# Computed substitution energy and change in volume per atom for point defects in crystals that contain carbon

Using MACE with MACE-MPA-0, we computed the substitution energy and change in volume per atom of 14 point defects in crystals that contain carbon, and the table reports the results.

| crystal | crystal structure | defect | substitution energy (eV) | change in volume (%) |
|---|---|---|---|---|
| SiC | P3m1 | Sb-doped, cell of 40 atoms | 3.66 | 2.281 |
| Nb2CN | Imm2 | O-doped, cell of 32 atoms | −1.24 | 0.119 |
| HfC | rock salt | Cl-doped, cell of 32 atoms | 1.32 | 2.491 |
| HfNb3C4 | R-3m | Zr-doped, cell of 32 atoms | 0.30 | 0.314 |
| NbMoCN | P3m1 | Hf-doped, cell of 36 atoms | −0.73 | 0.889 |
| Ti8CN3 | P-4m2 | O-doped, cell of 24 atoms | −1.48 | −0.375 |
| HfSi5C6 | Pm | B-doped, cell of 24 atoms | 1.46 | 1.431 |
| Ti2C | I4_1/amd | O-doped, cell of 24 atoms | −3.07 | −0.746 |
| Ta2VC3 | Immm | Ti-doped, cell of 30 atoms | −0.92 | −0.796 |
| TaNbC2 | P-6m2 | V-doped, cell of 36 atoms | 0.61 | −0.667 |
| Y2MgC2 | P-6m2 | Ag-doped, cell of 35 atoms | 0.51 | −0.119 |
| TaC | WC type | Mo-doped, cell of 36 atoms | 0.23 | −0.603 |
| WSiC2 | R3m | Ga-doped, cell of 28 atoms | 1.32 | 1.590 |
| Hf4CN3 | Pm-3m | H-doped, cell of 32 atoms | 3.50 | 0.200 |

The values of the substitution energy span a range between O-doped Ti2C, at −3.07 eV, and Sb-doped SiC, at 3.66 eV. As a rule, though not without exceptions, the crystals with the larger changes in volume per atom also show the higher substitution energies. Compared with V-doped TaNbC2, O-doped Nb2CN has a larger change in volume per atom (0.119 % versus −0.667 %) but a substitution energy that is lower (−1.24 eV versus 0.61 eV), contrary to the general tendency. The 3 crystals that contain silicon have a mean substitution energy of 2.15 eV, the others one of −0.09 eV. The defects are neutral, and their energies are given for atoms exchanged with the pure elements.